**Calculated density of states near the Fermi level and shear modulus for crystals that contain boron**

We calculated the density of states near the Fermi level and shear modulus of 18 crystals that contain boron with PBEsol, using VASP 6.6.1, and collected the results in the table below.

```
crystal  structure  DOS within 0.2 eV of the Fermi level (states/eV per atom)  shear modulus (GPa)
Cr2B        I4/mcm                                                       0.87                  200
TiNbB         P3m1                                                       0.73                   67
FeW2B2        Immm                                                       0.54                  215
Sc3BBi       Pm-3m                                                       0.53                   66
CrB       I4_1/amd                                                       0.52                  244
TiB           Pnma                                                       0.50                  200
Zr2BC       P4/mmm                                                       0.35                  126
AlBSbP        P3m1                                                       0.35                   58
HfTaB2      P4/mmm                                                       0.31                  137
WB        I4_1/amd                                                       0.31                  217
NiW2B2        Immm                                                       0.30                  208
ReB2      P6_3/mmc                                                       0.21                  286
AlBPN       Pmc2_1                                                       0.21                   85
AlWB          Cmcm                                                       0.20                  154
LaYB4C4       P4/m                                                       0.19                  122
YB2C2       P4/mbm                                                       0.17                  133
AlBSbAs       Pmm2                                                       0.07                   48
B3PN2         P3m1                                                       0.06                  189
```

Among these crystals, the shear modulus was highest for ReB2, with 286 GPa, and lowest for AlBSbAs, with 48 GPa. We found no systematic connection between the shear modulus and the density of states near the Fermi level here. The 4 crystals that contain aluminium had a mean shear modulus of 86 GPa, compared with 172 GPa for the others.